With PBEsol in VASP 6.6.1, the volume per atom and density were calculated for 19 crystals that contain gallium. The table collects the results. Of the listed quantities, only the mean atomic mass is not a calculated result, since the formula fixes it.

| crystal | volume per atom (Å³) | mean atomic mass (u) | density (g/cm³) |
|---|---|---|---|
| GaCd4CuO6 (P2/m) | 12.10 | 56.58 | 7.8 |
| Ta4V6GaSi (P-3m1) | 14.44 | 93.94 | 10.8 |
| La2AlGaNi8 (P-6m2) | 14.45 | 70.34 | 8.1 |
| Li6Ga5Cd (P3m1) | 15.07 | 41.89 | 4.6 |
| Ga3Au (P6_3/mmc) | 17.82 | 101.53 | 9.5 |
| ZrGa (Pnma) | 18.79 | 80.47 | 7.1 |
| GaInS3 (I4/mcm) | 19.73 | 56.14 | 4.7 |
| Al2GaInS6 (Cm) | 19.86 | 43.09 | 3.6 |
| Zn2GaAgS4 (I-4) | 20.06 | 54.57 | 4.5 |
| Lu2MgGa (Heusler) | 21.86 | 110.99 | 8.4 |
| La3GaIn2Pt3 (Amm2) | 22.49 | 144.59 | 10.7 |
| AlGa3Sb2P2 (P3m1) | 24.22 | 67.70 | 4.6 |
| Al3GaIn3As7 (R3m) | 25.09 | 72.83 | 4.8 |
| Ga2BiAs (P-4m2) | 26.95 | 105.84 | 6.5 |
| GaIn3Bi3Sb (Pmm2) | 27.83 | 145.36 | 8.7 |
| Ga2In2Sb3P (Fmm2) | 29.06 | 95.67 | 5.5 |
| GaIn3Sb2As2 (P-4m2) | 29.89 | 100.94 | 5.6 |
| GaAgTe2 (R3m) | 30.39 | 108.20 | 5.9 |
| GaIn6Sb7 (R3) | 33.73 | 115.07 | 5.7 |

Crystals with a higher density mostly have a higher mean atomic mass as well, though the rule does not hold for every pair. Against this tendency, Ta4V6GaSi has a higher density than GaIn6Sb7 (10.8 g/cm³ against 5.7 g/cm³) but a lower mean atomic mass (93.94 u against 115.07 u). For GaIn6Sb7, the heavier atoms are outweighed by a larger volume per atom: 33.73 Å³ against 14.44 Å³ for Ta4V6GaSi. This is why GaIn6Sb7 is the less dense of the two. GaCd4CuO6 and Ga2In2Sb3P form a further exception. The density of GaCd4CuO6, 7.8 g/cm³, is higher than the 5.5 g/cm³ of Ga2In2Sb3P, whereas the mean atomic mass of GaCd4CuO6, 56.58 u, is lower than the 95.67 u of Ga2In2Sb3P. Because density is mean atomic mass over volume per atom, Ga2In2Sb3P can be less dense than GaCd4CuO6 while having the heavier atoms. Each atom of Ga2In2Sb3P occupies 29.06 Å³, whereas in GaCd4CuO6 it occupies 12.10 Å³. A mean density of 4.3 g/cm³ is found for the 3 crystals that contain sulfur, and one of 7.1 g/cm³ for all others. A close match in density does not mean a close match in mean atomic mass. Ta4V6GaSi has 10.8 g/cm³ and La3GaIn2Pt3 10.7 g/cm³, yet the mean atomic mass is 93.94 u for the one and 144.59 u for the other. The highest density in the table belongs to Ta4V6GaSi, at 10.8 g/cm³, and the lowest to Al2GaInS6, at 3.6 g/cm³.